Table: maximum zone-centre phonon frequency without LO shift and electronic permittivity for crystals that contain nitrogen

In this table you will find 7 crystals that contain nitrogen. I computed their maximum zone-centre phonon frequency without LO shift and electronic permittivity with r2SCAN, running the unnamed code.

```
crystal,structure,"max. phonon at Γ, no LO shift (cm⁻¹)",electronic relative permittivity
InAlN2,P-4m2,647.6,5.67
AlN,zinc blende,663.0,4.26
ScAl2In3N6,P31m,697.7,5.81
Al2InN3,P6_3mc,860.1,5.11
BN,zinc blende,1043.2,4.46
Sc3BN4,Cmc2_1,1046.6,7.14
NaPN2,I-42d,1109.9,3.78
```

At one end of the range in electronic permittivity stands Sc3BN4 with 7.14, at the other NaPN2 with 3.78. Here electronic permittivity and maximum zone-centre phonon frequency without LO shift do not follow each other in any obvious way.